## Crystals that contain phosphorus compared by effective electron mass, effective hole mass and minimum direct gap

Each of the 13 crystals that contain phosphorus in the table has its effective electron mass, effective hole mass and minimum direct gap listed, as calculated with r2SCAN+D3(BJ) in VASP. These calculations start from structures that had already been relaxed with r2SCAN.

| crystal | electron mass (mₑ) | hole mass (mₑ) | minimum direct gap (eV) |
|---|---|---|---|
| CsSnP (P4/nmm) | 1.15 | 1.109 | 1.23 |
| MgSiAsP (I2_12_12_1) | 0.34 | 0.317 | 1.56 |
| Al2AsP (R3m) | 0.32 | 0.309 | 2.62 |
| Al5As4P (R3m) | 0.32 | 0.307 | 2.59 |
| Al7Sb2P5 (R3m) | 0.34 | 0.283 | 1.09 |
| MgSnAsP (I2_12_12_1) | 0.13 | 0.267 | 1.36 |
| AlIn5P6 (Cm) | 0.10 | 0.228 | 1.39 |
| Ga5As4P (R3m) | 0.07 | 0.147 | 1.13 |
| In6AsP5 (C222) | 0.06 | 0.144 | 0.87 |
| MgPbAsP (I2_12_12_1) | 0.06 | 0.141 | 0.46 |
| Ga3In2As4P (R3m) | 0.04 | 0.104 | 0.39 |
| In3SbP2 (I-4m2) | 0.03 | 0.077 | 0.30 |
| In3As2P (Pmm2) | 0.03 | 0.077 | 0.35 |

Crystals with a larger effective hole mass mostly have a larger effective electron mass as well. The tendency does not hold for Al2AsP and Al7Sb2P5. The effective hole mass of Al2AsP is larger, at 0.309 mₑ against 0.283 mₑ, but its effective electron mass is smaller: 0.32 mₑ against 0.34 mₑ. A mean effective hole mass of 0.126 mₑ holds for the 5 crystals that contain indium, compared with 0.360 mₑ for the others.